# A table of crystals that contain lanthanum and their maximum atomic spin moment and volume per atom

Here are 12 crystals that contain lanthanum with their maximum atomic spin moment and volume per atom. None of these numbers were measured. They come from PBE calculations run in VASP 6.6.1. No calculation went into the mean atomic mass. The formula determines it.

| crystal | structure | mean atomic mass (u) | max. spin moment of an atom (μB) | volume per atom (Å³) |
|---|---|---|---|---|
| La3Zn4Ni2Pd2 | Immm | 92 | 0.00 | 20.0 |
| La3Ni5Ge | Imma | 87 | 0.00 | 18.5 |
| LaNi9Si2 | I4_1/amd | 60 | 0.00 | 12.6 |
| LaNiCu12 | Fm-3c | 69 | 0.00 | 13.9 |
| LaV6Sn5 | R-3m | 87 | 0.00 | 19.0 |
| La3Ga2Ni2 | Pbcm | 96 | 0.00 | 22.6 |
| LaTiFe4Si4 | C2/m | 52 | 0.16 | 14.6 |
| LaGaFe2Sn2 | P2_1/m | 93 | 1.78 | 19.8 |
| LaCoTeO2 | Pmm2 | 71 | 2.03 | 19.2 |
| LaFe9Ge4 | I4/mcm | 67 | 2.13 | 14.0 |
| LaMn2Zn3 | Cmcm | 74 | 3.21 | 18.8 |
| LaSc2FeO6 | R32 | 38 | 3.92 | 12.8 |

The volume per atom ranges from 12.6 Å³ for LaNi9Si2 up to 22.6 Å³ for La3Ga2Ni2. As a rule, the volume per atom goes up with the mean atomic mass. It is a tendency, not a law. The tendency does not hold for La3Ni5Ge and LaCoTeO2. With 87 u against 71 u, La3Ni5Ge has the higher mean atomic mass, but with 18.5 Å³ against 19.2 Å³, its volume per atom is smaller.